Distance to the site's neighbours, density of states near the Fermi level and change in volume per atom for a set of point defects in crystals that contain carbon

The following table summarises the distance to the site's neighbours, density of states near the Fermi level and change in volume per atom obtained so far for 10 point defects in crystals that contain carbon. Every value comes from a calculation with PBEsol, run in VASP 6.6.1.

| crystal | crystal structure | defect | mean distance to neighbours (Å) | DOS within 0.4 eV of the Fermi level (states/eV per atom) | change in volume (%) |
|---|---|---|---|---|---|
| Hf2CN | R-3m | 25% Sn | 2.702 | 0.06 | 11.219 |
| Ta6NbC7 | R-3m | 14.3% Si | 2.793 | 0.41 | 7.700 |
| Ti2CO | R-3m | 12.5% Hf | 2.195 | 0.39 | 3.084 |
| Ta2Nb2CN3 | Cm | 12.5% Bi | 2.391 | 0.33 | 2.941 |
| Hf5TiC2N4 | C2/m | 20% Zr | 2.289 | 0.28 | 0.683 |
| Hf3Al2WC2 | P3m1 | B-doped, cell of 32 atoms | 2.223 | 0.35 | 0.549 |
| Si5Ge2C3 | I-4m2 | 16.7% N | 1.940 | 0.23 | 0.442 |
| VAlC2 | P3m1 | 12.5% Zn, +2% biaxial strain in the (0001) plane | 2.133 | 0.35 | −0.232 |
| HfC | I4/mmm | 25% N, +1% biaxial strain in the (001) plane | 2.310 | 0.18 | −0.706 |
| MoSiC2 | P-4m2 | 12.5% Cr | 1.963 | 0.61 | −0.985 |

There is a general tendency for the change in volume per atom to be larger where the distance to the site's neighbours is larger, even if not every crystal follows it. This tendency does not hold everywhere. HfC with 25% N has a larger distance to the site's neighbours than Ti2CO with 12.5% Hf (2.310 Å against 2.195 Å), yet its change in volume per atom of −0.706 % is smaller than the 3.084 % of Ti2CO with 12.5% Hf.